Volume per atom and density in a set of crystals that contain oxygen

We calculated the volume per atom and density of 8 crystals that contain oxygen with PET-OMat-S, using UPET, and the results are collected in the table. The column for mean atomic mass is determined by the formula alone, not by the calculations.

| crystal | structure | volume per atom (Å³) | density (g/cm³) | mean atomic mass (u) |
|---|---|---|---|---|
| SnSiO4 | C2 | 18.8 | 3.111 | 35.1 |
| Sr2ZrTiO6 | Pmm2 | 13.6 | 4.994 | 41.0 |
| SrNi2O3 | Cmmm | 13.4 | 5.230 | 42.2 |
| BaCaCoWO6 | F-43m | 13.2 | 6.497 | 51.6 |
| Gd2Mo2O7 | Fd-3m | 13.1 | 7.146 | 56.2 |
| BaSrTi2O6 | Amm2 | 12.9 | 5.351 | 41.7 |
| MgMnW2O8 | P2 | 11.8 | 6.730 | 47.9 |
| HfTi2WO8 | Pmmm | 11.7 | 6.943 | 48.8 |

The density and the volume per atom tend to run against each other. Where the density is higher, the volume per atom is mostly smaller. Gd2Mo2O7 does not fit this tendency: its density is higher than that of MgMnW2O8 (7.146 g/cm³ against 6.730 g/cm³), yet its volume per atom is larger (13.1 Å³ against 11.8 Å³). The density of Gd2Mo2O7 exceeds that of MgMnW2O8 even though its atoms take up more room. This is explained entirely by the mean atomic mass, which is 56.2 u for Gd2Mo2O7 and 47.9 u for MgMnW2O8, since density is that mass over the volume per atom.